Calculated minimum direct gaps of crystals that contain selenium

Using CP2K with revPBE+D3(BJ), the minimum direct gaps were computed for 8 crystals that contain selenium. The table below summarises the results. The crystal structures had been relaxed with PBEsol before these calculations were made. The mean atomic mass given in the table was not a result of the calculations but followed from the chemical formula.

| crystal | mean atomic mass (u) | minimum direct gap (eV) |
|---|---|---|
| MgHg2SeS2 (I-4m2) | 95 | 0.3 |
| GaAgSe2 (I-42d) | 84 | 0.3 |
| Mg2SeS (R-3m) | 40 | 2.6 |
| GaCu2BSe4 (I-4) | 65 | 1.0 |
| Zn2SeS (R3m) | 60 | 1.6 |
| RbBSe3 (P2_1/c) | 67 | 1.7 |
| Na3SbSe4 (I-43m) | 63 | 0.9 |
| MgCd3Se2S2 (Amm2) | 73 | 1.3 |

On the whole, where the mean atomic mass was higher, the minimum direct gap was smaller. Compared with Na3SbSe4, RbBSe3 had a higher mean atomic mass, 67 u against 63 u, and yet a larger minimum direct gap, 1.7 eV against 0.9 eV, contrary to the tendency.